### Calculated maximum atomic spin moment and degree of spin polarisation near the Fermi level of crystals that contain manganese

The table lists the maximum atomic spin moment and degree of spin polarisation near the Fermi level of 9 crystals that contain manganese, calculated with HSE06 in the unnamed code. The structures used here come from an earlier relaxation with PBEsol. The mean atomic mass in the table is fixed by the formula of each crystal, so no calculation is needed for it.

| crystal | structure | mean atomic mass (u) | max. spin moment of an atom (μB) | degree of spin polarisation (%) |
|---|---|---|---|---|
| LaMnGe | P4/nmm | 89 | 4.0 | 50.20 |
| MnInNiRh | Pmmm | 83 | 4.3 | 4.17 |
| MnNiSn | P6_3/mmc | 77 | 4.1 | 27.92 |
| Ba2MnCu2Se2O2 | I4/mmm | 72 | 4.2 | 9.17 |
| MnGe2 | I4/mcm | 67 | 2.9 | 3.49 |
| Mn3Ga | P6_3/mmc | 59 | 3.4 | 45.00 |
| Mn2SiGe | P2_1 | 53 | 2.8 | 13.87 |
| Mn2NiS4 | C2/m | 42 | 3.3 | 14.95 |
| MnAl | CsCl type | 41 | 3.5 | 34.46 |

Comparing the mean atomic mass with the degree of spin polarisation near the Fermi level, no clear pattern appears in these data. Of the crystals in the table, LaMnGe has the highest degree of spin polarisation near the Fermi level (50.20 %) and MnGe2 has the lowest degree of spin polarisation near the Fermi level (3.49 %).